# Longitudinal speed of sound, entropy at 298 K and shear modulus of crystals of three elements

Using UPET at the PET-OMAD-S level, we have calculated the longitudinal speed of sound, entropy at 298 K and shear modulus of 13 crystals of three elements, and the table below sets them side by side.

| crystal | longitudinal speed of sound (km/s) | entropy at 298 K (J/(K·mol of atoms)) | shear modulus (GPa) |
|---|---|---|---|
| Sr4TeSe3 (Pm-3m) | 4.1 | 43 | 25.88 |
| Zn4TeS3 (P-43m) | 4.7 | 33 | 29.06 |
| CuPdSb2 (P-3m1) | 3.9 | 41 | 29.58 |
| Li2GaRh (F-43m) | 4.8 | 26 | 37.10 |
| InBP2 (R3m) | 5.8 | 23 | 44.06 |
| Al3As2N (I-4m2) | 6.3 | 23 | 46.42 |
| Y4SbP3 (Pm-3m) | 5.6 | 32 | 50.53 |
| NaNbO3 (R3c) | 6.3 | 21 | 52.71 |
| HfRuSi (Pnma) | 5.3 | 30 | 88.06 |
| ZrSiO4 (I4_1/a) | 8.5 | 13 | 106.78 |
| InB2N3 (P3m1) | 8.1 | 11 | 113.95 |
| Zr2HfC3 (I4/mmm) | 6.9 | 19 | 145.82 |
| Hf2VB6 (R-3m) | 7.4 | 14 | 211.63 |

In most cases, a crystal with a higher longitudinal speed of sound also has a higher shear modulus, though this should be read as a tendency rather than a strict rule. Al3As2N is one case that doesn't fit. Its longitudinal speed of sound of 6.3 km/s is higher than the 5.3 km/s of HfRuSi. Its shear modulus of 46.42 GPa is lower than the 88.06 GPa of HfRuSi. Averaging over the 3 crystals that contain hafnium, we obtain a shear modulus of 148.50 GPa, whereas the rest of the table gives 53.61 GPa.